In this round I calculated energy above the bulk, minimum direct gap and mean nearest-neighbour distance for 13 single layers that contain tellurium using the unnamed code with r2SCAN+D3(BJ), and I list the values here.

\begin{tabular}{lrrr}
\hline
crystal & energy above the bulk (J/m²) & minimum direct gap (eV) & mean nearest-neighbour distance (Å) \\
\hline
GeSbTe3 & 0.3 & 1.42 & 2.653 \\
BiSb5Te9 & 0.3 & 1.04 & 3.023 \\
YSiTe3 & 0.3 & 1.45 & 2.592 \\
InGeTe3 & 0.3 & 1.33 & 2.629 \\
In2TeSe & 0.3 & 1.60 & 2.740 \\
GaInTe2 & 0.2 & 1.79 & 2.684 \\
ThTe2I2 & 0.2 & 1.79 & 2.999 \\
Bi2TeSe2 & 0.3 & 1.66 & 2.938 \\
Ga3In3Te4Se2 & 0.2 & 1.77 & 2.611 \\
ScSbTe2Se & 0.4 & 1.34 & 2.852 \\
GaInTeSe & 0.3 & 2.19 & 2.633 \\
InSbTe2Se & 0.3 & 0.96 & 2.922 \\
AlGaTe2 & 0.2 & 2.69 & 2.572 \\
\hline
\end{tabular}

The minimum direct gap ranges from 0.96 eV for InSbTe2Se to 2.69 eV for AlGaTe2. Broadly, a crystal with a higher energy above the bulk has a smaller minimum direct gap in these results. The trend does not hold for ScSbTe2Se and InSbTe2Se. Although the energy above the bulk of ScSbTe2Se is higher (0.4 J/m² compared with 0.3 J/m²), its minimum direct gap of 1.34 eV is larger than the 0.96 eV of InSbTe2Se.